# Calculated electron affinity and surface energy for films that contain arsenic

For 10 films that contain arsenic, electron affinity and surface energy were calculated with PBEsol in VASP and are given in the table.

| crystal | crystal structure | film | electron affinity (eV) | surface energy (J/m²) |
|---|---|---|---|---|
| Ca3AsN(001) | Pnma | 6.6 Å | 1.60 | 0.824 |
| BaGa2As2(010) | P2_1/c | 9.9 Å | 2.74 | 0.809 |
| AlAs(11-20) | wurtzite | 4.0 Å | 3.78 | 0.657 |
| Ga3Sb2As(100) | I-4m2 | 4.2 Å | 4.08 | 0.491 |
| Li2AlAuAs2(11-20) | R3m | 6.4 Å | 4.23 | 0.457 |
| Ga3As2N(11-20) | P3m1 | 7.5 Å | 4.35 | 0.300 |
| Ga2AsP(11-20) | R3m | 9.8 Å | 4.35 | 0.767 |
| In3As2N(100) | I-4m2 | 4.1 Å | 4.44 | 0.474 |
| SrNi2As2(101) | I4/mmm | 3.8 Å | 4.65 | 0.890 |
| AlGa4Sb2As3(11-20) | R3m | 6.2 Å | 4.83 | 0.623 |

Across these crystals, the electron affinity showed no clear dependence on the surface energy. In surface energy, the table spanned 0.300 J/m² (Ga3As2N(11-20)) to 0.890 J/m² (SrNi2As2(101)).